For 10 crystals of space group R-3m, we calculated volume per atom, net spin moment per atom and Fermi velocity with LDA as implemented in SIESTA, and the results are collected below.

| crystal | volume per atom (Å³) | net moment per atom (μB) | mean Fermi velocity (×10⁵ m/s) |
|---|---|---|---|
| MgCrO2 | 8.8 | 0.5 | 2.527 |
| ZnCoO2 | 9.0 | 0.8 | 1.500 |
| CoCu3 | 10.6 | 0.3 | 4.084 |
| Fe2SeO | 12.1 | 1.5 | 2.340 |
| NiPt | 12.7 | 0.5 | 3.331 |
| FePd | 12.8 | 1.6 | 4.082 |
| VSnO2 | 13.1 | 0.5 | 2.123 |
| NiAu | 13.7 | 0.2 | 2.838 |
| VPbO2 | 13.9 | 0.4 | 2.166 |
| FeAu | 14.3 | 1.4 | 3.734 |

In this table, the volume per atom and the net spin moment per atom show no clear relation to each other. The volumes here come from LDA, which usually makes them slightly smaller than measured and the densities slightly too high.